Films with (101) faces and their work function and density of states near the Fermi level

Calculations with PBE in SIESTA 5.4.2 gave the work function and density of states near the Fermi level of 9 films with (101) faces. The table shows the results. These calculations start from structures relaxed beforehand with PBEsol.

```
crystal        crystal structure    film  work function (eV)  DOS within 0.2 eV of the Fermi level (states/eV per atom)
Zr2Ni(101)                I4/mcm   8.0 Å                2.89                                                        1.2
LaCo2P2(101)              I4/mmm   3.5 Å                4.16                                                        0.9
FePt(101)                 P4/mmm   8.7 Å                4.91                                                        0.9
LaMn2Si2(101)             I4/mmm   3.7 Å                4.50                                                        0.8
RbFe2Bi2(101)             I4/mmm   7.0 Å                2.74                                                        0.7
Ni2B(101)                 I4/mcm   6.4 Å                4.67                                                        0.7
Cu2GeSe4(101)              I-42m   9.5 Å                5.24                                                        0.6
AgO(101)                P4_2/mmc   8.3 Å                5.39                                                        0.6
TlCu2Se2(101)             I4/mmm  11.0 Å                5.21                                                        0.4
```

Crystals with a larger work function mostly have a lower density of states near the Fermi level. An exception is FePt(101). Its work function of 4.91 eV is larger than the 2.74 eV of RbFe2Bi2(101). Its density of states near the Fermi level of 0.9 states/eV per atom is higher than the 0.7 states/eV per atom of RbFe2Bi2(101). Of all crystals here, AgO(101) has the largest work function, with 5.39 eV. At the other end is RbFe2Bi2(101), with 2.74 eV.